# Computed band gap and electron affinity of films with (110) faces

This table collects band gap and electron affinity for 11 films with (110) faces, each calculated with PBEsol+D3 in SIESTA 5.4.2.

```
crystal	crystal structure	film	band gap (eV)	electron affinity (eV)
RbCl(110)	CsCl type	13.7 Å	4.70	0.4
RbI(110)	CsCl type	12.3 Å	3.34	1.4
Sn2IF3(110)	Cmcm	4.1 Å	2.90	2.8
ZnS(110)	zinc blende	9.6 Å	2.72	3.4
GaCuSe2(110)	I-42d	4.0 Å	1.97	3.5
CdTe(110)	zinc blende	9.2 Å	1.62	3.7
ZnO(110)	zinc blende	4.8 Å	1.75	3.9
AlAs(110)	zinc blende	22.3 Å	0.90	4.4
ZnF2(110)	rutile	13.6 Å	3.39	4.8
Zn2CdO3(110)	Cmc2_1	10.1 Å	0.92	4.9
In2Ge2O7(110)	C2/m	5.3 Å	1.49	5.8
```

Crystals with a larger band gap mostly have a smaller electron affinity. ZnF2(110) and GaCuSe2(110) go against this: ZnF2(110) has the larger band gap of the two (3.39 eV against 1.97 eV), yet its electron affinity is larger, 4.8 eV against 3.5 eV.

Another case runs against the tendency. The band gap of In2Ge2O7(110) (1.49 eV) is larger than that of AlAs(110) (0.90 eV), whereas the electron affinity of In2Ge2O7(110) (5.8 eV) is larger than the electron affinity of AlAs(110) (4.4 eV). The electron affinity is largest for In2Ge2O7(110) and smallest for RbCl(110), at 5.8 eV and 0.4 eV respectively.